### Calculated defect formation energy and density of states near the Fermi level for point defects in crystals that contain tantalum

All values in the table come from PBE calculations in VASP, and they cover the defect formation energy and density of states near the Fermi level of 8 point defects in crystals that contain tantalum.

```
crystal,crystal structure,defect,defect formation energy (eV),DOS within 0.4 eV of the Fermi level (states/eV per atom)
Ta6InPb,Pm-3,"Pb vacancy, cell of 31 atoms",2.50,1.159
TaNbN,P4/nmm,"Ta vacancy, cell of 23 atoms",2.00,0.667
Ti2TaAl8Ru,Amm2,"Ta-on-Ti antisite (site 2 of 2), cell of 36 atoms",0.59,0.507
TaC,P3m1,"Ta vacancy (site 1 of 5), cell of 29 atoms",3.77,0.396
Ta6CN2,P312,"O interstitial, cell of 28 atoms",-1.22,0.368
TaP2,I4/mmm,"P vacancy, cell of 26 atoms",-0.58,0.358
TaNbN2,Amm2,"Ta vacancy, +3% biaxial strain in the (11-20) plane, cell of 31 atoms",1.87,0.256
ScTaN2,P6_3/mmc,"N vacancy, cell of 31 atoms",3.96,0.168
```

Looking at density of states near the Fermi level, the Pb vacancy in Ta6InPb comes out highest at 1.159 states/eV per atom and the N vacancy in ScTaN2 lowest at 0.168 states/eV per atom. For these crystals, the density of states near the Fermi level does not follow the defect formation energy in any obvious way.

For the defects, I assumed neutral charge, with energies given for exchange of atoms with the pure elements.